Data brief: density, density of states near the Fermi level and mean nearest-neighbour distance of crystals that contain indium

Using PBE in VASP, the density, density of states near the Fermi level and mean nearest-neighbour distance were calculated for 7 crystals that contain indium, and the results are tabulated below.

```
crystal    structure  density (g/cm³)  DOS within 0.2 eV of the Fermi level (states/eV per atom)  mean nearest-neighbour distance (Å)
InNi            R-3m            8.640                                                      0.529                                 2.69
SrIn2Pt         Cmcm            8.437                                                      0.440                                 2.90
In3CoCu         P3m1            8.251                                                      0.416                                 2.66
Ga3InN         Pm-3m            6.313                                                      0.448                                 2.42
Na2InTl        F-43m            5.589                                                      0.324                                 3.28
In3BiAs3P       Amm2            5.420                                                      0.223                                 2.69
Ga2InBAs4       P3m1            5.182                                                      0.066                                 2.37
```

On the whole, the density of states near the Fermi level rises with the density. For SrIn2Pt and Ga3InN the order is different: SrIn2Pt has the higher density (8.437 g/cm³ versus 6.313 g/cm³), while its density of states near the Fermi level (0.440 states/eV per atom) is lower than that of Ga3InN (0.448 states/eV per atom). The density of states near the Fermi level of InNi is the highest in the table, at 0.529 states/eV per atom, and that of Ga2InBAs4 the lowest, at 0.066 states/eV per atom.